Crystals that contain vanadium: densities of states near the Fermi level

Listed: densities of states near the Fermi level of 7 crystals that contain vanadium, computed with PBE in CP2K. Relaxation of the structures was done earlier, with r2SCAN, a different method. No calculation was needed for the mean atomic mass, which follows directly from the formula.

| crystal | structure | mean atomic mass (u) | DOS within 0.2 eV of the Fermi level (states/eV per atom) |
|---|---|---|---|
| BiVO4 | Cmmm | 54.0 | 0.10 |
| Ti2VCN2 | I4mm | 31.1 | 0.46 |
| Ti2NbVSi4 | Pmmm | 44.0 | 0.57 |
| TaVMoC2 | R3m | 70.4 | 0.64 |
| TaV2N3 | I4/mmm | 54.1 | 0.74 |
| HfTi2V2Si3 | Pmmm | 57.5 | 0.77 |
| TaV2 | cubic Laves | 94.3 | 1.32 |

Where the mean atomic mass is higher, the density of states near the Fermi level is usually higher as well. Compare BiVO4 (mean atomic mass 54.0 u, density of states near the Fermi level 0.10 states/eV per atom) with Ti2VCN2 (mean atomic mass 31.1 u, density of states near the Fermi level 0.46 states/eV per atom). BiVO4 has the higher mean atomic mass, yet the lower density of states near the Fermi level.